### Calculated surface energy and density of states near the Fermi level for films with (10-10) faces

For 11 films with (10-10) faces, the surface energy and density of states near the Fermi level were computed at the LDA level with VASP. The values are given in the table.

| crystal | crystal structure | film | surface energy (J/m²) | DOS within 0.2 eV of the Fermi level (states/eV per atom) |
|---|---|---|---|---|
| BaMg2(10-10) | P6_3/mmc | 11.2 Å | 0.559 | 0.9 |
| SmTe(10-10) | NiAs type | 7.6 Å | 0.680 | 5.2 |
| AgAuSn2(10-10) | P-3m1 | 3.7 Å | 0.705 | 0.5 |
| Ag2F(10-10) | CdI2 type | 12.5 Å | 0.924 | 0.1 |
| TiS(10-10) | NiAs type | 11.0 Å | 1.458 | 0.8 |
| MoP(10-10) | NiAs type | 5.5 Å | 1.917 | 0.7 |
| Ti(10-10) | P6/mmm | 12.9 Å | 2.371 | 1.3 |
| Sc2VN3(10-10) | P-3m1 | 7.9 Å | 2.853 | 0.4 |
| Nb2GaC(10-10) | P6_3/mmc | 10.7 Å | 3.142 | 0.5 |
| CoRe3(10-10) | P6_3/mmc | 4.6 Å | 3.689 | 1.1 |
| W2Mo(10-10) | P-3m1 | 11.5 Å | 3.763 | 0.7 |

The extremes of the density of states near the Fermi level were 5.2 states/eV per atom for SmTe(10-10) and 0.1 states/eV per atom for Ag2F(10-10). The values gave no indication of a clear link between the density of states near the Fermi level and the surface energy.